For 8 point defects in crystals that contain sulfur, the table gives the change in volume per atom, distance to the site's neighbours and maximum gap near the Fermi level as calculated with r2SCAN in GPAW 26.7.0.

```
crystal  crystal structure                      defect  change in volume (%)  mean distance to neighbours (Å)  max. gap near the Fermi level (eV)
BeS            zinc blende                    6.25% As                  1.15                            2.205                               2.875
ZnS            zinc blende                     12.5% P                  0.21                            2.301                               2.340
Zn5CdS6               P3m1   P-doped, cell of 36 atoms                 -0.10                            2.352                               2.163
BPS4                   I-4  Hg-doped, cell of 30 atoms                  6.04                            2.481                               2.606
Cd2SeS                P3m1                    16.7% Ag                 -1.63                            2.598                               0.560
RhSbS                P2_13                      25% Cl                  2.87                            2.618                               0.743
ZnCdSeS               P3m1                      25% In                  5.40                            2.641                               0.385
PbS              rock salt                      25% Au                 -1.89                            2.956                               0.434
```

On the whole, the crystals with the larger distance to the site's neighbours have the smaller maximum gap near the Fermi level. Hg-doped BPS4 and ZnS with 12.5% P break the tendency. The distance to the site's neighbours is larger for Hg-doped BPS4 (2.481 Å, against 2.301 Å), while the maximum gap near the Fermi level is larger for Hg-doped BPS4 (2.606 eV, against 2.340 eV). We find the largest maximum gap near the Fermi level for BeS with 6.25% As, at 2.875 eV, and the smallest maximum gap near the Fermi level for ZnCdSeS with 25% In, at 0.385 eV.